**Crystals of two elements: Fermi velocity and density of states near the Fermi level**

For 11 crystals of two elements, the Fermi velocity and density of states near the Fermi level were calculated with PBE using SIESTA. The results are collected in the following table. Structural relaxation had been performed separately, with LDA, before the values reported here were computed. Unlike the other columns, the mean atomic mass is derived from the formula alone and not from the calculations.

| crystal | structure | mean Fermi velocity (×10⁵ m/s) | mean atomic mass (u) | DOS within 0.2 eV of the Fermi level (states/eV per atom) |
|---|---|---|---|---|
| GePb | R-3m | 10.792 | 139.91 | 0.427 |
| CuPt | R-3m | 6.554 | 129.31 | 0.506 |
| CoIr | R-3m | 4.201 | 125.58 | 1.306 |
| FePt | CsCl type | 3.336 | 125.46 | 1.305 |
| MnIr | P4/mmm | 5.191 | 123.58 | 0.905 |
| CuSn | NiAs type | 11.895 | 91.13 | 0.316 |
| AlRu | CsCl type | 5.673 | 64.03 | 0.771 |
| AlRu | R-3m | 4.440 | 64.03 | 0.692 |
| VMn | CsCl type | 5.290 | 52.94 | 0.340 |
| CrP | NiAs type | 3.670 | 41.48 | 0.580 |
| CoSi2 | fluorite | 7.575 | 38.37 | 0.334 |

Crystals with a higher Fermi velocity tend to have a lower density of states near the Fermi level, although the relation is not strict. Against this tendency, MnIr has a higher Fermi velocity than CrP (5.191 ×10⁵ m/s and 3.670 ×10⁵ m/s) but a higher density of states near the Fermi level (0.905 states/eV per atom and 0.580 states/eV per atom). The Fermi velocity ranges from 3.336 ×10⁵ m/s for FePt to 11.895 ×10⁵ m/s for CuSn. Although the Fermi velocity of MnIr (5.191 ×10⁵ m/s) is close to that of VMn (5.290 ×10⁵ m/s), the two differ clearly in density of states near the Fermi level, with 0.905 states/eV per atom against 0.340 states/eV per atom.